The following 14 films that contain silicon were calculated with r2SCAN, using GPAW. For each crystal the table shows the work function and density of states near the Fermi level. Before these calculations, the structures were relaxed with a different method, PBEsol.

| crystal | crystal structure | film | work function (eV) | DOS within 0.2 eV of the Fermi level (states/eV per atom) |
|---|---|---|---|---|
| Si3C(11-20) | R3m | 9.9 Å | 4.8 | 0.26 |
| NiSi2(111) | fluorite | 15.6 Å | 4.7 | 0.30 |
| ZrCuSiAs(100) | P4/nmm | 9.1 Å | 4.5 | 0.37 |
| PdPtSiGe(010) | P2_1/m | 5.4 Å | 4.7 | 0.44 |
| MoSiGe(110) | I4mm | 11.5 Å | 4.2 | 0.45 |
| WMoSi2Ge2(110) | C2/m | 9.0 Å | 5.0 | 0.45 |
| TiSiGe(100) | Fdd2 | 4.9 Å | 4.8 | 0.46 |
| WSi2(001) | I4/mmm | 7.8 Å | 4.6 | 0.46 |
| TaWSi4(100) | C2/m | 8.0 Å | 4.3 | 0.50 |
| WSiGe(010) | Pmmn | 12.0 Å | 4.6 | 0.50 |
| HfTiSi2(010) | Pmc2_1 | 10.2 Å | 4.0 | 0.63 |
| TiSi2(001) | Cmcm | 3.6 Å | 4.3 | 0.63 |
| HfNi2Si2(100) | I4/mmm | 5.6 Å | 4.7 | 0.68 |
| VCo2NiSi2(010) | P2_1/m | 5.3 Å | 4.9 | 0.91 |

In this table there is no clear relation between the density of states near the Fermi level and the work function. The 3 crystals that contain titanium have a mean work function of 4.4 eV, compared with 4.6 eV for the others.